The elastic constant C11, elastic constant C12 and elastic constant C33 listed here for 6 crystals of space group I-4 are calculated values. We obtained them with PET-OMAD-S in UPET.

| crystal | C11 (GPa) | C12 (GPa) | C33 (GPa) |
|---|---|---|---|
| ScCdSbS4 | 19 | 24 | 31.3 |
| CdSO4 | 35 | 9 | 16.4 |
| SnSiO4 | 45 | −5 | 35.7 |
| CaGa2Se4 | 67 | 19 | 23.6 |
| CaMgW2S8 | 72 | 48 | 40.5 |
| BaCdWMoO8 | 117 | 60 | 92.8 |

Across the table, a higher elastic constant C33 tends to go with a higher elastic constant C11. ScCdSbS4 and CdSO4 go against this tendency. ScCdSbS4 has the higher elastic constant C33 of the two (31.3 GPa against 16.4 GPa), yet its elastic constant C11 (19 GPa) is lower than that of CdSO4 (35 GPa). Averaging the elastic constant C11 over the 3 crystals that contain sulfur gives 42 GPa. The same average over the other crystals gives 76 GPa.